### Calculated density, minimum optical phonon frequency and elastic constant C13 for crystals that contain potassium

The density, minimum optical phonon frequency and elastic constant C13 of 8 crystals that contain potassium were computed at the SevenNet-0 level with SevenNet 0.13.0. The table below collects the results. The column for mean atomic mass was derived from the chemical formula, not calculated.

| crystal | structure | density (g/cm³) | min. optical phonon at Γ (cm⁻¹) | mean atomic mass (u) | C13 (GPa) |
|---|---|---|---|---|---|
| K5LiF6 | P-3m1 | 2.47 | -208 | 26 | 22.35 |
| K2NbVO6 | P4/mmm | 4.23 | -495 | 32 | 87.38 |
| K2Sr2Si2O7 | P-3 | 3.03 | -149 | 32 | -2.90 |
| KVS2 | R3m | 3.07 | 101 | 39 | 32.18 |
| K2NbSbO6 | P4/mmm | 4.87 | -175 | 39 | 68.84 |
| K2TaVS6 | P4/mmm | 3.83 | -281 | 50 | 40.01 |
| KYHf2O6 | P4/mmm | 7.02 | -148 | 58 | 102.34 |
| KLiNb2Se4 | P-3m1 | 5.45 | 33 | 68 | 27.88 |

Crystals with a higher elastic constant C13 mostly had a higher density as well. K2NbVO6 and KLiNb2Se4 did not follow this tendency. K2NbVO6 had the higher elastic constant C13 of the two (87.38 GPa against 27.88 GPa), but its density of 4.23 g/cm³ was lower than the 5.45 g/cm³ of KLiNb2Se4. The mean elastic constant C13 was 63.91 GPa for the 4 crystals that contain oxygen, and 30.61 GPa for the rest.

In the phonon table, negative frequencies were used to denote imaginary frequencies. An imaginary frequency indicated that the structure was not stable in the form that was calculated. Whether each of these crystals can actually be made was not shown by the calculations. Some of them exist only on paper.